For this part of the work we calculated the effective electron mass and band gap of 6 crystals of three elements, using LDA as implemented in GPAW, and the results are collected in the table below. We took the crystal structures as relaxed earlier with PBEsol. No calculation stands behind the mean atomic mass, which we obtained from the formula of each crystal.

```json
[
  {"crystal": "CdSnO3 (R32)", "mean atomic mass (u)": 56, "electron mass (mₑ)": 0.1, "band gap (eV)": 0.42},
  {"crystal": "MgMoN2 (P6_3/mmc)", "mean atomic mass (u)": 37, "electron mass (mₑ)": 0.6, "band gap (eV)": 0.72},
  {"crystal": "GeSnO4 (Pmn2_1)", "mean atomic mass (u)": 43, "electron mass (mₑ)": 0.2, "band gap (eV)": 0.92},
  {"crystal": "Al6AsP5 (P3m1)", "mean atomic mass (u)": 33, "electron mass (mₑ)": 0.3, "band gap (eV)": 1.22},
  {"crystal": "MgGeN2 (R-3m)", "mean atomic mass (u)": 31, "electron mass (mₑ)": 0.4, "band gap (eV)": 2.26},
  {"crystal": "HfGeO4 (Amm2)", "mean atomic mass (u)": 53, "electron mass (mₑ)": 0.7, "band gap (eV)": 4.32}
]
```

The table suggests that a larger band gap goes, more often than not, with a larger effective electron mass. Against this trend, Al6AsP5 combines a larger band gap than MgMoN2 (1.22 eV versus 0.72 eV) with an effective electron mass that is smaller (0.3 mₑ versus 0.6 mₑ). The 3 crystals that contain germanium have a mean band gap of 2.50 eV, against 0.79 eV for the remaining ones. The band gap ranges from 0.42 eV for CdSnO3 up to 4.32 eV for HfGeO4.